The table below gives the band gap, ionisation energy and electron affinity of 10 films that contain aluminium. All values were calculated with HSE06@PBE in GPAW 26.7.0. All structures come from a preceding relaxation carried out with PBE.

```
crystal	crystal structure	film	band gap (eV)	ionisation energy (eV)	electron affinity (eV)
Al2GaAs2P(100)	I-4m2	6.0 Å	0.94	5.7	4.8
AlIn2As2P(010)	Cm	6.3 Å	1.21	5.6	4.4
Al4Ga2Sb3As3(100)	–	8 Å, Sb at the surface	1.21	5.0	3.8
AlGa2Sb3(100)	Imm2	8.8 Å	1.24	4.9	3.7
InAlN2(11-20)	P3m1	10.0 Å	1.96	6.0	4.1
AlInS3(10-10)	R-3	7.3 Å	2.42	7.1	4.7
AlInO3(010)	Cc	6.1 Å	3.60	7.7	4.1
AlN(10-10)	wurtzite	13.6 Å	3.93	6.6	2.6
LiAlO2(11-20)	R-3m	8.5 Å	5.18	7.2	2.0
LaAlO3(100)	I4/mcm	8.1 Å	5.53	7.3	1.7
```

- As a rule, the band gap is larger where the ionisation energy is higher, though the rule is not strict.
- One exception is Al2GaAs2P(100). Its ionisation energy is higher than that of AlGa2Sb3(100) (5.7 eV against 4.9 eV), and still its band gap, at 0.94 eV, is smaller than that of AlGa2Sb3(100), at 1.24 eV.
- The mean ionisation energy is 5.2 eV for the 3 crystals that contain gallium and 6.8 eV for all others.